Crystals that contain zinc and their calculated mean nearest-neighbour distance, formation energy and density

We consider 21 crystals that contain zinc. Their mean nearest-neighbour distance, formation energy and density, given in the table, are results of MACE-MPA-0 calculations carried out in MACE. It should be kept in mind that the mean atomic mass follows from the formula alone and is not a computed result.

| crystal | structure | mean nearest-neighbour distance (Å) | formation energy (eV/atom) | mean atomic mass (u) | density (g/cm³) |
|---|---|---|---|---|---|
| Ta3Nb3Zn4 | Amm2 | 2.562 | 0.078 | 108.31 | 10.756 |
| ZnCdTe2 | P-4m2 | 2.747 | -0.483 | 108.25 | 5.420 |
| MgZn3Te4 | Cm | 2.703 | -0.586 | 91.36 | 4.874 |
| ZnTl2SnS4 | C2/m | 2.689 | -0.436 | 90.14 | 6.179 |
| Zn2TeSe | P-6m2 | 2.754 | -0.282 | 84.33 | 6.453 |
| BaSrZn2Ge2 | P-6m2 | 2.856 | -0.506 | 83.50 | 5.147 |
| Cu2ZnSnSe4 | I-4 | 2.466 | -0.403 | 78.38 | 5.435 |
| ZnAu2O4 | I4_1/amd | 2.017 | -0.532 | 74.76 | 8.428 |
| ZnCd2S3 | P3m1 | 2.462 | -0.675 | 64.40 | 4.419 |
| MgZnAsBr | R3m | 2.516 | -0.549 | 61.13 | 3.554 |
| ZnCdSn2O4 | Imm2 | 2.104 | -1.237 | 59.90 | 5.154 |
| Zn3CdSn2O8 | Imm2 | 2.081 | -1.613 | 48.14 | 6.275 |
| ZnCdCu2O4 | Pm | 2.001 | -0.892 | 46.11 | 5.866 |
| MgZn5S6 | Cm | 2.364 | -0.909 | 45.30 | 3.626 |
| RbScZnN2 | P-4m2 | 2.318 | -0.610 | 44.76 | 3.807 |
| MgZn3S4 | P-43m | 2.377 | -0.960 | 43.59 | 3.461 |
| Ti6ZnAlC2 | P4/mmm | 2.238 | -0.557 | 40.36 | 4.740 |
| Zn4AlGaO7 | P6_3/mmc | 1.966 | -1.933 | 36.17 | 5.266 |
| Zn3BeO4 | Cm | 1.828 | -1.808 | 33.64 | 5.103 |
| Ca8ZnSnO10 | R-3m | 2.391 | -2.700 | 33.24 | 3.950 |
| Mg2ZnO3 | C2/c | 2.122 | -2.374 | 27.00 | 4.572 |

On the whole, crystals with a larger mean nearest-neighbour distance also have a higher mean atomic mass. Consider, as a counterexample, Ca8ZnSnO10 and ZnAu2O4. The mean nearest-neighbour distance is 2.391 Å for Ca8ZnSnO10 and 2.017 Å for ZnAu2O4, whereas the mean atomic mass is 33.24 u and 74.76 u, so the mean atomic mass of Ca8ZnSnO10 is lower despite its larger mean nearest-neighbour distance.

Consider, too, BaSrZn2Ge2 and Ta3Nb3Zn4. Here BaSrZn2Ge2 has the larger mean nearest-neighbour distance, 2.856 Å against 2.562 Å, while its mean atomic mass of 83.50 u is lower than that of Ta3Nb3Zn4 (108.31 u). Of the crystals in the table, BaSrZn2Ge2 has the largest mean nearest-neighbour distance, at 2.856 Å, and Zn3BeO4 the smallest, at 1.828 Å.